For 7 crystals of space group R32, we calculated maximum atomic spin moments with r2SCAN in VASP 6.6.1. The results are in the table. Before the calculations, the structures were relaxed with PBE+U. The mean atomic mass was not computed. It is taken from each formula.

\begin{tabular}{lrr}
\hline
crystal & mean atomic mass (u) & max. spin moment of an atom (μB) \\
\hline
LaMn3B4O12 & 27 & 3.9 \\
LuMn3B4O12 & 29 & 3.9 \\
Mg6CrNi3O12 & 26 & 2.8 \\
Ca6FeCo3O12 & 30 & 4.0 \\
SrV2B2O7 & 27 & 1.8 \\
LuCr3B4O12 & 28 & 2.9 \\
LaV3B4O12 & 26 & 1.9 \\
\hline
\end{tabular}

Where the mean atomic mass is higher, the maximum atomic spin moment is usually larger too. Not all crystals follow this. SrV2B2O7 has a higher mean atomic mass than Mg6CrNi3O12, 27 u against 26 u. Its maximum atomic spin moment, 1.8 μB, is still smaller than the 2.8 μB of Mg6CrNi3O12. In maximum atomic spin moment, SrV2B2O7 sits at the bottom with 1.8 μB. Ca6FeCo3O12 sits at the top with 4.0 μB.